**Table of electron affinity and minimum direct gap for films with (110) faces**

The table below lists the electron affinity and minimum direct gap of 9 films with (110) faces, calculated with PBEsol in GPAW 26.7.0. For the structure relaxation, LDA was used, which is not the method behind the values shown here.

```
crystal         crystal structure                     film  electron affinity (eV)  minimum direct gap (eV)
CaF2(110)                fluorite                    9.4 Å                   0.852                      5.8
SrO(110)                rock salt                    9.0 Å                   1.359                      1.7
ZrHfO4(110)                I4_1/a                    7.1 Å                   2.222                      3.6
InCuTe2(110)                I-42d                    4.3 Å                   3.675                      1.1
CdTe(110)             zinc blende                    6.8 Å                   3.677                      1.5
In5Bi2Sb3(110)                  –  11 Å, Bi at the surface                   3.720                      0.5
SiS2(110)                   I-42d                   13.3 Å                   3.994                      2.4
GaSb(110)             zinc blende                   17.1 Å                   4.012                      0.7
ZrSnS4(110)                  Imma                    5.1 Å                   5.045                      1.0
```

If you compare the electron affinity and the minimum direct gap column, you will see that a larger electron affinity mostly goes with a smaller minimum direct gap. SiS2(110) and InCuTe2(110) go against this tendency. The electron affinity is 3.994 eV for SiS2(110) and 3.675 eV for InCuTe2(110), so it is larger for SiS2(110), but the minimum direct gap of SiS2(110) is larger: 2.4 eV compared with 1.1 eV. The tendency is broken once more by ZrSnS4(110) and In5Bi2Sb3(110). Although the electron affinity of ZrSnS4(110) is larger (5.045 eV against 3.720 eV), the minimum direct gap of ZrSnS4(110) is larger, with 1.0 eV against 0.5 eV. The largest electron affinity in the table belongs to ZrSnS4(110) and the smallest electron affinity to CaF2(110).